# Crystals of space group R32 that contain oxygen: band gaps

Below are 12 crystals of space group R32 that contain oxygen. Their band gaps were calculated with rSCAN. The program was VASP. The structures used here come from an earlier relaxation with PBE. The mean atomic mass comes from the formula alone. No calculation was needed for it.

```
crystal	mean atomic mass (u)	band gap (eV)
SnO2	50.24	2.6
SrSc2PbO6	48.07	0.6
ZrAl2PbO6	44.84	2.5
LaYSc2O6	41.37	4.5
AlInO3	37.96	3.0
BaZrAl2O6	37.85	3.5
SrSc2ZrO6	36.48	3.6
GeO2	34.88	3.5
YAlO3	32.78	4.8
AlGaO3	28.94	4.4
CaZrAl2O6	28.13	4.1
ScAlO3	23.99	4.9
```

The largest band gap in the table belongs to ScAlO3, at 4.9 eV. The smallest belongs to SrSc2PbO6, at 0.6 eV. Compare the mean atomic mass with the band gap. Where the mean atomic mass is higher, the band gap tends to be smaller. Compare LaYSc2O6 with GeO2. LaYSc2O6 has a mean atomic mass of 41.37 u, GeO2 one of 34.88 u. Still, LaYSc2O6 has a larger band gap, with 4.5 eV against 3.5 eV. YAlO3 and CaZrAl2O6 also depart from the tendency: YAlO3 has the higher mean atomic mass (32.78 u against 28.13 u), yet its band gap is larger (4.8 eV against 4.1 eV).

Not every crystal here has been made. These calculations cannot tell which ones can be. Some are known only from calculations.